Crystals of space group P2_1/c that contain oxygen: calculated mean nearest-neighbour distances

The table below lists the mean nearest-neighbour distances of 9 crystals of space group P2_1/c that contain oxygen, calculated with SevenNet-0 in SevenNet. Mean atomic masses were not computed in this study but derived from the formulas.

```
crystal    mean atomic mass (u)  mean nearest-neighbour distance (Å)
ZrO2                      41.07                                 2.11
HfNbO4                    55.90                                 2.08
Na2TaSbO6                 44.47                                 2.07
TaRuO4                    57.67                                 2.01
GeSnO4                    42.56                                 1.94
TiVO4                     27.13                                 1.92
LuScAl2O6                 36.99                                 1.85
SrMgO4                    29.32                                 1.76
CaMgO4                    21.40                                 1.74
```

Crystals with a larger mean nearest-neighbour distance tend to have a higher mean atomic mass as well, though not without exceptions. ZrO2 goes against the trend when set beside TaRuO4. Its mean nearest-neighbour distance is larger, 2.11 Å against 2.01 Å, while its mean atomic mass is lower, 41.07 u against 57.67 u. At the two ends of the mean nearest-neighbour distance range stand ZrO2, at the top with 2.11 Å, and CaMgO4, at the bottom with 1.74 Å.